Each row of the table is one of 10 crystals that contain lithium. The columns give the Poisson's ratio and band gap. All entries were obtained with PBE in VASP.

```
crystal	Poisson's ratio	band gap (eV)
Li2Ag2SO (Immm)	0.4047	1.2
LiGa2 (fluorite)	0.4015	0.0
LiTaRu2 (Heusler)	0.3424	0.0
Cs2Li2Br3Cl (P4mm)	0.3236	4.1
LiMgSb (half-Heusler)	0.3077	0.0
Li3AlGa2O6 (P31m)	0.2763	1.0
NaLiH4Cl2O2 (Cmcm)	0.2692	5.1
CsLi6BiO6 (R-3m)	0.2322	1.5
LiBeSb (P6_3/mmc)	0.2303	0.9
Li3As (P6_3/mmc)	0.1667	0.6
```

A crystal's band gap gives no clear hint of its Poisson's ratio in this set. The Poisson's ratio ranges from 0.1667 for Li3As to 0.4047 for Li2Ag2SO.